The table lists 9 crystals that contain niobium with their density and mean nearest-neighbour distance, all calculated with CHGNet 0.3.0+D3(BJ) in the chgnet package.

```
crystal	structure	density (g/cm³)	mean nearest-neighbour distance (Å)
NbF5	I4/m	3.60	1.93
Ca2ScNbO6	I4/m	4.18	2.10
Nb2O5	Cmcm	4.33	1.89
NaLi3Ta2Nb2O12	Cm	4.38	1.91
Nb2O5	P2_1/m	5.05	1.87
Li2TaNbO6	R3	5.74	1.95
TaNbO5	P2_1/m	5.92	1.89
Lu2NbVO8	C2	7.37	1.90
NbN	I4_1md	8.17	2.23
```

The densities do not follow the mean nearest-neighbour distances in any clear way in these data.